Maximum atomic spin moment and maximum gap near the Fermi level of point defects in crystals that contain sulfur from calculation

For 7 point defects in crystals that contain sulfur, we calculated the maximum atomic spin moment and maximum gap near the Fermi level with PBE, using GPAW. The results are given below.

\begin{tabular}{lrrrr}
\hline
crystal & crystal structure & defect & max. spin moment of an atom (μB) & max. gap near the Fermi level (eV) \\
\hline
Cd4Hg2TeS5 & Cm & Cd vacancy (site 1 of 4), cell of 23 atoms & 0.01 & 0.6 \\
Mg8SeS7 & P3m1 & Mg vacancy (site 4 of 8), cell of 47 atoms & 0.24 & 2.7 \\
MgZnSeS & Pmm2 & 12.5\% As & 0.24 & 1.1 \\
S & P3\_221 & P-doped, cell of 27 atoms & 0.26 & 0.9 \\
CsSbS2 & P2\_1/c & 6.25\% Cl & 0.26 & 0.7 \\
LiYS2 & R-3m & 25\% Ti & 0.67 & 1.2 \\
WS2 & – & W-on-S antisite, sheet, cell of 36 atoms & 1.27 & 0.7 \\
\hline
\end{tabular}

The largest maximum atomic spin moment in the set belongs to the W-on-S antisite in WS2, at 1.27 μB, while the Cd vacancy in Cd4Hg2TeS5 has the smallest maximum atomic spin moment, at 0.01 μB. The maximum atomic spin moment and the maximum gap near the Fermi level show no clear relation in this set.